**Computed effective hole mass and band gap for a set of crystals of space group Pm**

For 6 crystals of space group Pm, the effective hole mass and band gap were calculated with PBE using VASP. The results are given in the table below. Unlike the other columns, the mean atomic mass was derived from the chemical formula rather than from the calculations. As is usual for PBE, the calculated band gaps were expected to be smaller than measured ones.

```
crystal,mean atomic mass (u),hole mass (mₑ),band gap (eV)
K4Si7Sn5P12,47.1,3.00,1.19
TaSbO5,54.7,2.06,1.04
Al2BP3,26.3,0.34,0.92
K4Si9Sn3P12,40.6,3.35,0.90
Zn4TeSe2S,72.4,0.24,0.63
Si13Ge3,36.4,0.19,0.57
```

The band gap ranged from 0.57 eV for Si13Ge3 to 1.19 eV for K4Si7Sn5P12. When the crystals were compared pairwise, the one with the larger effective hole mass usually also had the larger band gap. Compared with TaSbO5, K4Si9Sn3P12 had a larger effective hole mass (3.35 mₑ against 2.06 mₑ) but a smaller band gap (0.90 eV against 1.04 eV), contrary to the trend.